Computed values of minimum direct gap and density for crystals that contain niobium

This table holds calculated minimum direct gap and density for 13 crystals that contain niobium. I ran the calculations in the unnamed plane-wave code at the HSE06 level.

| crystal | structure | minimum direct gap (eV) | density (g/cm³) |
|---|---|---|---|
| NaNbO3 | P4mm | 4.07 | 4.40 |
| LiNbO3 | R3c | 5.17 | 4.66 |
| ScNbO4 | P2/c | 5.23 | 4.83 |
| Nb6PbO16 | Amm2 | 3.56 | 5.72 |
| LaNbO4 | I4_1/a | 5.94 | 5.80 |
| LaNbO4 | C2/c | 5.53 | 5.87 |
| NbGaO4 | P2/c | 4.90 | 5.94 |
| NbO2 | I4_1/a | 1.60 | 5.95 |
| NbCuN2 | R-3m | 1.56 | 6.22 |
| NbBiO4 | P2/c | 3.34 | 7.70 |
| NbTlO4 | P2/c | 3.79 | 7.88 |
| TaNbBi2O8 | P2 | 3.52 | 8.57 |
| NbAuN2 | R-3m | 0.75 | 9.97 |

Crystals with a larger minimum direct gap mostly have a lower density. One deviation concerns LaNbO4 (I4_1/a) and NaNbO3: with 5.94 eV against 4.07 eV, LaNbO4 (I4_1/a) has the larger minimum direct gap, yet its density, 5.80 g/cm³, is higher than the 4.40 g/cm³ of NaNbO3.